# Results for point defects in crystals that contain arsenic: defect formation energy and maximum shift of a host atom

For 12 point defects in crystals that contain arsenic, the defect formation energy and maximum shift of a host atom given here were obtained from calculations with SevenNet-0, performed in SevenNet.

| crystal | crystal structure | defect | defect formation energy (eV) | max. shift of a host atom (Å) |
|---|---|---|---|---|
| Ga5Sb4As | R3m | Ga vacancy (site 5 of 5), cell of 29 atoms | 1.5 | 0.310 |
| In4SbAs2P | Pmm2 | Sb-on-P antisite, cell of 32 atoms | 0.3 | 0.222 |
| GaIn3As3P | Pm | Ga-on-As antisite (site 3 of 3), cell of 32 atoms | 1.1 | 0.074 |
| Al3In2As5 | R3m | As-on-Al antisite (site 3 of 3), cell of 30 atoms | 1.6 | 0.089 |
| GaAl3As4 | Pm | As vacancy (site 7 of 8), cell of 31 atoms | 3.5 | 0.644 |
| RbMg4ScAs4 | P2/m | Sc-on-Mg antisite (7-fold site), cell of 30 atoms | −1.2 | 0.419 |
| Ga4In2Sb5As | Pm | Ga vacancy (site 2 of 4), cell of 23 atoms | 1.4 | 0.327 |
| CaFe2AsP | I4mm | Fe vacancy, cell of 24 atoms | 1.0 | 0.061 |
| NbMo3As4 | Pm | Mo vacancy (site 1 of 3), −1% biaxial strain in the (001) plane, cell of 31 atoms | 0.5 | 0.150 |
| Ga2AsP | P3m1 | Ga-on-P antisite (site 2 of 3), cell of 36 atoms | 1.4 | 0.098 |
| Al3Ga2Sb4As | R3m | Al interstitial, cell of 31 atoms | 1.2 | 2.660 |
| In3Sb2As | P3m1 | In-on-As antisite, cell of 24 atoms | 1.0 | 0.101 |

The values of the defect formation energy span the interval between −1.2 eV, found for the Sc-on-Mg antisite in RbMg4ScAs4, and 3.5 eV, found for the As vacancy in GaAl3As4. The defect formation energy does not follow the maximum shift of a host atom in any recognizable way across the crystals listed.

The defect energies apply to neutral defects and are referenced to atoms exchanged with the pure elements.